Below are 11 elemental crystals with their estimated Vickers hardness and maximum zone-centre phonon frequency without LO shift, as calculated in VASP with PBEsol.

```
crystal        estimated Vickers hardness (GPa)  max. phonon at Γ, no LO shift (cm⁻¹)
Sn (Cmcm)                                     3                                   202
Ge (P4_32_12)                                 7                                   283
Ge (P4_2/mnm)                                 5                                   288
Ge (Cmcm)                                     6                                   304
Si (Ia-3)                                     9                                   457
Si (diamond)                                  9                                   508
Si (Cmcm)                                     7                                   528
C (diamond)                                  79                                  1306
C (P6_3/mmc)                                 80                                  1318
C (Ia-3)                                     80                                  1329
C (I4/mmm)                                   64                                  1329
```

There is a rough trend that the estimated Vickers hardness is higher where the maximum zone-centre phonon frequency without LO shift is higher. Si (Cmcm) and Si (Ia-3) do not follow this. The maximum zone-centre phonon frequency without LO shift of Si (Cmcm) is higher (528 cm⁻¹ versus 457 cm⁻¹), but its estimated Vickers hardness of 7 GPa is lower than the 9 GPa of Si (Ia-3). The 4 crystals that contain carbon have a mean maximum zone-centre phonon frequency without LO shift of 1320 cm⁻¹, the others one of 367 cm⁻¹.